Calculations with PET-OMat-S in UPET gave the volume per atom, formation energy and density shown here. The set covers 11 crystals of space group R-3m that contain silver. Mean atomic mass comes from the formula, not from the calculations.

```
crystal	volume per atom (Å³)	formation energy (eV/atom)	density (g/cm³)	mean atomic mass (u)
Li6ZnAg	16.60	-0.14	2.7	26.86
K3Ag3As2	28.99	-0.36	4.2	73.84
Na3Ag3As2	23.91	-0.28	4.7	67.80
Rb3Ag3As2	31.77	-0.34	4.8	91.23
In6AgAu	26.66	0.00	7.7	124.22
AlCu2Ag	13.98	-0.08	7.8	65.49
Mn2GaAg4Si	16.39	0.17	8.1	79.90
InAg	21.44	0.00	8.6	111.34
Cu3Ag3Sn2	17.11	0.07	9.1	93.96
Ag3Au	17.84	-0.03	12.1	130.15
Ag6Au7	19.07	0.00	13.6	155.85
```

Top of the range in density: Ag6Au7, 13.6 g/cm³. Bottom: Li6ZnAg, 2.7 g/cm³. A higher mean atomic mass usually goes with a higher density in this table. Not all pairs follow the trend. K3Ag3As2 has a higher mean atomic mass than AlCu2Ag (73.84 u vs. 65.49 u). Its density is lower, though: 4.2 g/cm³ vs. 7.8 g/cm³. K3Ag3As2 is less dense than AlCu2Ag, although its atoms are heavier. The reason is volume. The volume per atom of K3Ag3As2 is 28.99 Å³. For AlCu2Ag it is 13.98 Å³. Density is mass over volume per atom. One more exception concerns In6AgAu and Mn2GaAg4Si. The mean atomic mass is 124.22 u for In6AgAu and 79.90 u for Mn2GaAg4Si, so it is higher for In6AgAu. The density is 7.7 g/cm³ for In6AgAu and 8.1 g/cm³ for Mn2GaAg4Si. So In6AgAu has the lower density here as well. Density equals mean atomic mass divided by volume per atom. In6AgAu has heavier atoms than Mn2GaAg4Si. But they take more room, 26.66 Å³ per atom against 16.39 Å³. So In6AgAu is less dense. Na3Ag3As2 4.7 g/cm³, K3Ag3As2 4.2 g/cm³, Rb3Ag3As2 4.8 g/cm³. Here one element moves down its group, but the density neither rises nor falls all the way.